In this section we look at 6 crystals of space group I-4m2, whose mean nearest-neighbour distance, density and formation energy were calculated with PBEsol in VASP and are given in the table below. The mean atomic mass listed in the table follows from the formula of each crystal and does not depend on the calculations.

\begin{tabular}{lrrrr}
\hline
crystal & mean nearest-neighbour distance (Å) & density (g/cm³) & mean atomic mass (u) & formation energy (eV/atom) \\
\hline
Li2MnCoO4 & 1.92 & 4.93 & 24.0 & -1.7107 \\
V3W2C5 & 1.96 & 8.18 & 58.1 & 0.2811 \\
GaB2SbAs2 & 2.21 & 5.61 & 60.5 & 0.1464 \\
Ta2Ge2SnC & 2.34 & 8.29 & 106.3 & 0.3055 \\
Al5Sb2P3 & 2.45 & 3.31 & 47.1 & -0.3229 \\
Hg5Te3Se2 & 2.74 & 7.93 & 154.4 & -0.1538 \\
\hline
\end{tabular}

- The density is highest for Ta2Ge2SnC, where it reaches 8.29 g/cm³, and lowest for Al5Sb2P3, where it comes to 3.31 g/cm³.
- On the whole, crystals with a higher formation energy also tend to have a higher density, although the trend is not without exceptions.
- GaB2SbAs2 is one case that doesn't fit. Its formation energy of 0.1464 eV/atom is higher than the -0.1538 eV/atom of Hg5Te3Se2. Its density of 5.61 g/cm³ is lower than the 7.93 g/cm³ of Hg5Te3Se2.